The following 6 films that contain antimony are listed with their band gap, electron affinity and mean nearest-neighbour distance, as calculated in GPAW with r2SCAN.

| crystal | crystal structure | film | band gap (eV) | electron affinity (eV) | mean nearest-neighbour distance (Å) |
|---|---|---|---|---|---|
| Ga2InSbAs2(100) | Imm2 | 4.2 Å | 1.6 | 3.7 | 2.48 |
| AlSb(110) | zinc blende | 11.0 Å | 0.8 | 4.3 | 2.65 |
| Na3Sb(0001) | P6_3/mmc | 14.3 Å | 1.0 | 1.9 | 3.10 |
| AlGa2SbAs2(100) | I-4m2 | 4.1 Å | 1.4 | 3.8 | 2.43 |
| AlGa2Sb2As(11-20) | P3m1 | 8.5 Å | 1.1 | 4.0 | 2.54 |
| AlGaSbAs(11-20) | P3m1 | 4.2 Å | 1.9 | 3.7 | 2.45 |

AlGaSbAs(11-20) has the largest band gap in the table (1.9 eV), AlSb(110) the smallest (0.8 eV). The table shows a tendency toward a smaller mean nearest-neighbour distance in crystals with a larger band gap. Ga2InSbAs2(100) and AlGa2SbAs2(100) depart from this. The band gap of Ga2InSbAs2(100) is larger (1.6 eV against 1.4 eV), but its mean nearest-neighbour distance is larger (2.48 Å against 2.43 Å).